The table covers 14 crystals that contain chlorine. Its columns give the volumes per atom, as calculated with PET-OMat-S in UPET. The mean atomic mass depends only on the formula. The calculations do not affect it. Calculations of this kind do not show whether all of these crystals can be made. Some of them exist only on paper.

| crystal | structure | volume per atom (Å³) | mean atomic mass (u) |
|---|---|---|---|
| CsCdI2Cl | Pmmm | 39.242 | 106.9 |
| CsRbPb2Cl6 | P4/mmm | 37.453 | 84.5 |
| RbTlCl3 | Fm-3m | 35.641 | 79.2 |
| Rb2TeCl6 | Fm-3m | 32.708 | 56.8 |
| Tl2CdCl4 | I4/mmm | 31.807 | 94.7 |
| Na2MoBr3Cl3 | R3m | 31.071 | 54.2 |
| BaCl2 | P-62m | 30.392 | 69.4 |
| AgCl | zinc blende | 27.696 | 71.7 |
| K2CuSbCl6 | Fm-3m | 27.647 | 47.6 |
| InCl3 | R-3c | 26.076 | 55.3 |
| ScAlBr2Cl4 | P-1 | 25.074 | 46.7 |
| CdHSCl | P6_3mc | 22.593 | 45.2 |
| KZn2BCl2O3 | R32 | 21.581 | 33.3 |
| Cu3TeS3Cl | R3m | 20.414 | 56.2 |

- Most crystals with a higher mean atomic mass also show a larger volume per atom.
- Compare Cu3TeS3Cl and K2CuSbCl6. The mean atomic mass is 56.2 u for Cu3TeS3Cl and 47.6 u for K2CuSbCl6. The volume per atom is 20.414 Å³ for Cu3TeS3Cl and 27.647 Å³ for K2CuSbCl6. So Cu3TeS3Cl has the higher mean atomic mass but the smaller volume per atom.
- The 3 crystals that contain rubidium have a mean volume per atom of 35.267 Å³. The others have a mean of 27.599 Å³.